Crystals that contain calcium: volume per atom, formation energy and maximum atomic spin moment

Calculations with PBE+U in VASP gave the volume per atom, formation energy and maximum atomic spin moment of the 12 crystals that contain calcium in this table. Unlike the other columns, the mean atomic mass comes from the formula, not from the calculations.

| crystal | structure | volume per atom (Å³) | mean atomic mass (u) | formation energy (eV/atom) | max. spin moment of an atom (μB) |
|---|---|---|---|---|---|
| Rb2CaMnF6 | P4/mmm | 17.18 | 37.99 | -3.38 | 4.7 |
| CaMnZnF6 | P-31c | 14.06 | 30.49 | -3.27 | 4.7 |
| CaLaVO4 | Aem2 | 13.51 | 41.99 | -3.26 | 1.8 |
| Rb2CaNiF6 | R-3m | 17.13 | 38.37 | -3.17 | 1.9 |
| CaMnCrO4 | Pmn2_1 | 12.44 | 30.14 | -2.57 | 3.8 |
| Ca6CrCo3O12 | R32 | 11.34 | 30.06 | -2.52 | 2.9 |
| Ca2FeGe2O7 | P-42_1m | 14.48 | 32.77 | -2.50 | 3.7 |
| CaCr4CdO8 | Pmmn | 12.19 | 34.89 | -2.39 | 2.9 |
| Ca2NiAs2O8 | C2/m | 14.50 | 32.05 | -2.26 | 1.8 |
| Ca4MnFe8O17 | C2 | 12.16 | 31.13 | -2.18 | 4.5 |
| CaNi2As2O8 | R-3 | 11.99 | 33.48 | -1.87 | 1.8 |
| Ca2Ni9O13 | C2/m | 10.11 | 34.02 | -1.47 | 1.7 |

Where the formation energy is higher, the volume per atom tends to be smaller. The tendency does not hold for Ca2NiAs2O8 against CaMnCrO4. With a formation energy of -2.26 eV/atom against -2.57 eV/atom, Ca2NiAs2O8 still has a volume per atom of 14.50 Å³, which is larger than the 12.44 Å³ of CaMnCrO4.

Such calculations leave open whether every crystal here can be made. Some exist only on paper.